Point defects in crystals that contain aluminium: calculated change in volume per atom, substitution energy and distance to the site's neighbours

What follows is a table of 15 point defects in crystals that contain aluminium with their change in volume per atom, substitution energy and distance to the site's neighbours. None of the values is measured. All were calculated at the MACE-MPA-0 level using MACE.

```json
[
  {"crystal": "CaAlF5", "crystal structure": "C2/c", "defect": "Ge-doped, cell of 28 atoms", "change in volume (%)": 3.54, "substitution energy (eV)": 6.1, "mean distance to neighbours (Å)": 1.9770},
  {"crystal": "GaAlN2", "crystal structure": "R3m", "defect": "Pb-doped, cell of 28 atoms", "change in volume (%)": 3.74, "substitution energy (eV)": 3.7, "mean distance to neighbours (Å)": 2.1914},
  {"crystal": "AlIr", "crystal structure": "CsCl type", "defect": "Cd-doped, cell of 32 atoms", "change in volume (%)": 1.48, "substitution energy (eV)": 2.7, "mean distance to neighbours (Å)": 2.7026},
  {"crystal": "Al5Mo", "crystal structure": "P6_322", "defect": "Pb-doped, cell of 36 atoms", "change in volume (%)": 1.97, "substitution energy (eV)": 2.4, "mean distance to neighbours (Å)": 2.8742},
  {"crystal": "Al4Ga4As5P3", "crystal structure": "Pm", "defect": "Si-doped, cell of 32 atoms", "change in volume (%)": 1.00, "substitution energy (eV)": 1.7, "mean distance to neighbours (Å)": 2.4322},
  {"crystal": "Al3Ru2", "crystal structure": "I4/mmm", "defect": "Zn-doped, cell of 25 atoms", "change in volume (%)": 0.23, "substitution energy (eV)": 1.4, "mean distance to neighbours (Å)": 2.8086},
  {"crystal": "YAlO3", "crystal structure": "Imma", "defect": "Hf-doped, cell of 40 atoms", "change in volume (%)": -0.55, "substitution energy (eV)": 1.2, "mean distance to neighbours (Å)": 2.1604},
  {"crystal": "TaAlOs2", "crystal structure": "Heusler", "defect": "Ga-doped, cell of 32 atoms", "change in volume (%)": 0.08, "substitution energy (eV)": 1.0, "mean distance to neighbours (Å)": 2.6959},
  {"crystal": "Al2AsP", "crystal structure": "P-4m2", "defect": "Ga-doped, cell of 32 atoms", "change in volume (%)": 0.11, "substitution energy (eV)": 0.3, "mean distance to neighbours (Å)": 2.4354},
  {"crystal": "AlIn2N3", "crystal structure": "P3m1", "defect": "S-doped, cell of 36 atoms", "change in volume (%)": 3.21, "substitution energy (eV)": 0.3, "mean distance to neighbours (Å)": 2.5261},
  {"crystal": "AlInAs2", "crystal structure": "P-4m2", "defect": "Se-doped, cell of 32 atoms", "change in volume (%)": -0.23, "substitution energy (eV)": -0.3, "mean distance to neighbours (Å)": 2.6788},
  {"crystal": "GaAlP2", "crystal structure": "R3m", "defect": "S-doped, cell of 28 atoms", "change in volume (%)": -0.30, "substitution energy (eV)": -0.3, "mean distance to neighbours (Å)": 2.3762},
  {"crystal": "Al4SbAsP2", "crystal structure": "R3m", "defect": "Te-doped, cell of 32 atoms", "change in volume (%)": -0.07, "substitution energy (eV)": -0.4, "mean distance to neighbours (Å)": 2.7010},
  {"crystal": "AlGaIn4As2P4", "crystal structure": "C222", "defect": "S-doped, cell of 24 atoms", "change in volume (%)": -1.15, "substitution energy (eV)": -0.5, "mean distance to neighbours (Å)": 2.6533},
  {"crystal": "AlGa5As6", "crystal structure": "R3", "defect": "O-doped, cell of 24 atoms", "change in volume (%)": -3.48, "substitution energy (eV)": -1.8, "mean distance to neighbours (Å)": 2.2676}
]
```

Between the distance to the site's neighbours and the substitution energy there is no clear relation in this table. Each defect is neutral, and its energy is for atoms exchanged with the pure elements.